The table holds calculated ionisation energy, mean nearest-neighbour distance and minimum direct gap. It covers 14 films with (100) faces. The method is r2SCAN+D3(BJ)-ATM, and the program is the unnamed code.

\begin{tabular}{lrrrrr}
\hline
crystal & crystal structure & film & ionisation energy (eV) & mean nearest-neighbour distance (Å) & minimum direct gap (eV) \\
\hline
SrCl2(100) & Pnnm & 13.2 Å & 7.758 & 2.850 & 5.79 \\
SrAlGaSe4(100) & P4/nbm & 3.8 Å & 6.021 & 2.516 & 2.91 \\
AlGa2As3(100) & Imm2 & 10.0 Å & 5.314 & 2.430 & 1.60 \\
SrCu2S2(100) & I4/mmm & 11.2 Å & 3.846 & 2.396 & 0.62 \\
Ag3AsS4(100) & Pmn2\_1 & 3.9 Å & 5.627 & 2.252 & 1.75 \\
GaCuS2(100) & Pmn2\_1 & 3.8 Å & 5.351 & 2.193 & 1.42 \\
BaZrO3(100) & I4/mcm & 6.0 Å & 4.950 & 2.118 & 4.16 \\
Li2MgZrO4(100) & I-4m2 & 10.5 Å & 5.431 & 2.056 & 3.65 \\
HfO2(100) & P4\_2/nmc & 14.4 Å & 5.998 & 2.031 & 4.41 \\
SrTiO3(100) & I4/mcm & 8.3 Å & 6.431 & 1.995 & 2.85 \\
ZnAlNO(100) & Pca2\_1 & 8.2 Å & 5.712 & 1.812 & 2.34 \\
BiVO4(100) & I4\_1/amd & 11.0 Å & 7.636 & 1.804 & 2.80 \\
Al2O3(100) & C2/m & 11.6 Å & 7.237 & 1.781 & 5.47 \\
CaSO4(100) & Cmcm & 10.5 Å & 7.759 & 1.621 & 6.57 \\
\hline
\end{tabular}

The minimum direct gap ranges from 0.62 eV for SrCu2S2(100) to 6.57 eV for CaSO4(100). Where the ionisation energy is higher, the minimum direct gap is usually larger too. ZnAlNO(100) and BaZrO3(100) are one exception to this. The ionisation energy of ZnAlNO(100) is higher (5.712 eV against 4.950 eV). Its minimum direct gap is smaller (2.34 eV against 4.16 eV).